Calculated minimum optical phonon frequency, effective electron mass and minimum direct gap for crystals that contain nitrogen

Each row below is one of 9 crystals that contain nitrogen, with its minimum optical phonon frequency, effective electron mass and minimum direct gap as calculated by CP2K using LDA.

| crystal | min. optical phonon at Γ (cm⁻¹) | electron mass (mₑ) | minimum direct gap (eV) |
|---|---|---|---|
| YScN2 (P-4m2) | 208.13 | 0.72 | 1.9 |
| GaNO4 (I-4) | 159.23 | 0.56 | 5.0 |
| AlBN2 (R3m) | 311.97 | 0.41 | 4.0 |
| Ti2BrN2Cl (Pmm2) | 81.06 | 0.26 | 0.5 |
| Ge3N4 (I-43d) | 154.61 | 0.25 | 2.4 |
| YAl2GaN4 (P3m1) | 63.28 | 0.25 | 2.4 |
| YInN2 (P-4m2) | 132.58 | 0.22 | 1.6 |
| YGaN2 (P3m1) | 120.76 | 0.15 | 1.2 |
| Ga4Sb2PN (I-4) | 74.86 | 0.05 | 0.3 |

Looking at effective electron mass and minimum optical phonon frequency side by side, most crystals with a larger effective electron mass also show a higher minimum optical phonon frequency. An example that goes the other way: the effective electron mass of YAl2GaN4 (0.25 mₑ) is larger than that of YGaN2 (0.15 mₑ), and still YAl2GaN4 has a lower minimum optical phonon frequency, 63.28 cm⁻¹ compared with 120.76 cm⁻¹. The same happens with Ti2BrN2Cl and YInN2. Although Ti2BrN2Cl has a larger effective electron mass than YInN2 (0.26 mₑ versus 0.22 mₑ), its minimum optical phonon frequency of 81.06 cm⁻¹ is lower than that of YInN2, which is 132.58 cm⁻¹.